The maximum shift of a host atom and outward shift of the neighbours of point defects in crystals that contain sulfur

This table collects calculated maximum shift of a host atom and outward shift of the neighbours for 12 point defects in crystals that contain sulfur. The calculations were carried out in UPET 0.3.1 with PET-OMAD-S.

\begin{tabular}{lrrrr}
\hline
crystal & crystal structure & defect & max. shift of a host atom (Å) & mean outward shift of neighbours (Å) \\
\hline
Ti4BS2N & P-3m1 & B vacancy, cell of 31 atoms & 0.05 & 0.048 \\
HfSiS & P4/nmm & S vacancy, cell of 23 atoms & 0.06 & 0.042 \\
Cd2SeS & R-3m & Se-on-S antisite, cell of 28 atoms & 0.07 & 0.067 \\
Pb2SeS & P3m1 & Se-on-S antisite, cell of 36 atoms & 0.09 & 0.075 \\
Ge6Te3SeS2 & P1 & Ge-on-S antisite (site 1 of 2), cell of 24 atoms & 0.09 & -0.025 \\
Zr2CS & P6\_3/mmc & Zr vacancy, cell of 31 atoms & 0.10 & 0.100 \\
CdS & rock salt & Cd-on-S antisite, cell of 32 atoms & 0.15 & 0.150 \\
Pt2TeS & – & S vacancy, sheet, cell of 35 atoms & 0.16 & 0.160 \\
Pd4S & P-42\_1c & Pd-on-S antisite, cell of 40 atoms & 0.20 & 0.154 \\
Hf2SnS6 & – & Sn-on-S antisite (next to 2 Hf and 1 Sn), sheet, cell of 27 atoms & 0.50 & 0.134 \\
CdCu3S4 & P3m1 & S vacancy (site 4 of 4), cell of 31 atoms & 0.56 & 0.550 \\
Cd3Hg3Te5S & Cm & Te-on-Hg antisite (site 1 of 3), cell of 36 atoms & 0.64 & 0.131 \\
\hline
\end{tabular}

On the whole, crystals with a larger maximum shift of a host atom also have a larger outward shift of the neighbours, although the pattern is not perfect. One exception concerns the Te-on-Hg antisite in Cd3Hg3Te5S and the S vacancy in Pt2TeS. The maximum shift of a host atom is larger for the Te-on-Hg antisite in Cd3Hg3Te5S (0.64 Å) than for the S vacancy in Pt2TeS (0.16 Å), while the outward shift of the neighbours of the Te-on-Hg antisite in Cd3Hg3Te5S, at 0.131 Å, is smaller than that of the S vacancy in Pt2TeS, at 0.160 Å. Taking the 4 crystals that contain cadmium on their own gives a mean maximum shift of a host atom of 0.36 Å, while the rest of the table averages 0.16 Å. Of the crystals in the table, the Te-on-Hg antisite in Cd3Hg3Te5S has the largest maximum shift of a host atom (0.64 Å) and the B vacancy in Ti4BS2N has the smallest maximum shift of a host atom (0.05 Å).